Results table: density and effective electron mass of crystals that contain sulfur

Below are 18 crystals that contain sulfur with their density and effective electron mass, as calculated using VASP with PBEsol.

```
crystal,structure,density (g/cm³),electron mass (mₑ)
La2PbS4,I-42d,6.248,0.47
BaPtS3,P6_3/mmc,6.250,0.36
CsTlP2S6,Imm2,3.662,0.75
YAlS3,R-3c,3.709,0.66
ZnCd4HgS6,Pm,5.257,0.09
CdS,wurtzite,4.834,0.12
Li2SeC2SN2,Pm,1.695,1.44
Mg6TeSe3S2,P3m1,3.063,0.21
ZnCd4SeS4,Cm,4.949,0.11
Zn8SeS6O,F-43m,4.522,0.15
ZnCd5Se4S2,R3,5.366,0.08
Mg8SeS7,P3m1,2.251,0.25
LiGaS2,P3m1,2.973,0.19
CaMg3S4,Pm-3m,2.664,0.34
Pb2SeSO6,Pm,6.870,0.56
Tl2Au2SnS4,Ibam,7.861,0.38
Zn2HgSeS2,P3m1,5.892,0.07
Zn2Cd2SeS3,P3m1,4.855,0.11
```

Across these crystals, effective electron mass shows no clear dependence on density. Averaged over the 3 crystals that contain magnesium, the density is 2.659 g/cm³, against 4.996 g/cm³ for the rest.